**Crystals that contain niobium and their Poisson's ratio, elastic constant C33, mean nearest-neighbour distance and elastic constant C12**

Below are the Poisson's ratio, elastic constant C33, mean nearest-neighbour distance and elastic constant C12 of 14 crystals that contain niobium. All values come from SevenNet-0 calculations run in SevenNet 0.13.0.

```
crystal              Poisson's ratio  C33 (GPa)  mean nearest-neighbour distance (Å)  C12 (GPa)
Ta6Nb (R-3)                    0.473     203.72                                 2.87     184.18
HfNbRu2Mo4 (P4/mmm)            0.455     244.00                                 2.75     188.72
TaNb2Ru3 (P4/mmm)              0.466     231.45                                 2.72     212.11
NbMoSi4 (P4/mmm)               0.358     382.30                                 2.65     145.22
TiNbCu2 (P4mm)                 0.421     169.34                                 2.61     171.28
Nb2Fe3Mo (R-3m)                0.350     248.29                                 2.59     146.03
NbCo10Mo (R-3)                 0.373     281.92                                 2.50     191.73
HfNbB2 (R-3m)                  0.337     286.71                                 2.36     157.68
BaSr2Nb3O9 (P4/mmm)            0.320     307.41                                 2.22     101.73
Nb6CN2 (P-31m)                 0.380     331.47                                 2.19     214.21
Ti5NbN6 (P-3m1)                0.309     374.18                                 2.13     178.01
TaNbAg2O6 (R-3)                0.354     232.04                                 2.10     114.27
Nb2GeO6 (P-3m1)                0.289     232.32                                 2.09     112.93
EuNb2O6 (P4/mmm)               0.368     335.51                                 2.07      50.76
```

At 0.473, the Poisson's ratio of Ta6Nb is the highest in the set, while Nb2GeO6 comes lowest with 0.289. In general, the mean nearest-neighbour distance is larger where the Poisson's ratio is higher, with some exceptions. The trend does not hold for EuNb2O6 and BaSr2Nb3O9. Although EuNb2O6 has the higher Poisson's ratio (0.368 against 0.320), its mean nearest-neighbour distance is smaller: 2.07 Å against 2.22 Å. In the comparison of Nb6CN2 with Nb2Fe3Mo, we found a further exception. Here Nb6CN2 has the higher Poisson's ratio (0.380 versus 0.350 for Nb2Fe3Mo), and still its mean nearest-neighbour distance is smaller (2.19 Å versus 2.59 Å). For NbMoSi4 and TaNbAg2O6, the Poisson's ratio is about the same (0.358, 0.354), while the mean nearest-neighbour distance differs clearly (2.65 Å, 2.10 Å).